### Comparing gap between filled and empty levels and maximum atomic spin moment across nitrogen interstitials

Here we look at 9 nitrogen interstitials. For each one the table gives gap between filled and empty levels and maximum atomic spin moment, calculated with PBEsol using Quantum ESPRESSO 7.5.

| crystal | crystal structure | defect | gap between filled and empty levels (eV) | max. spin moment of an atom (μB) |
|---|---|---|---|---|
| Sc3In2N5 | C2/m | N interstitial, cell of 31 atoms | 0.00 | 0.161 |
| Ga3In2N5 | R3m | N interstitial, cell of 31 atoms | 0.00 | 0.225 |
| YSc2InN4 | Pmmm | N interstitial, cell of 33 atoms | 0.00 | 0.179 |
| Al5GaN6 | P31m | N interstitial, cell of 37 atoms | 0.16 | 0.288 |
| AlN | wurtzite | N interstitial, cell of 37 atoms | 0.17 | 0.275 |
| Hf3Ge3N8 | R3 | N interstitial, cell of 29 atoms | 0.33 | 0.187 |
| GaAl3N4 | Pm | N interstitial, cell of 33 atoms | 0.34 | 0.282 |
| ScGaN2 | P3m1 | N interstitial, cell of 37 atoms | 0.36 | 0.250 |
| RbC2N3 | Pbcm | N interstitial, cell of 25 atoms | 0.75 | 0.143 |

Put the maximum atomic spin moment column next to the gap between filled and empty levels column and no pattern appears. In this set there is no clear link between them. For the gap between filled and empty levels, a mean of 0.00 eV holds for the 3 crystals that contain indium, and a mean of 0.35 eV for the others.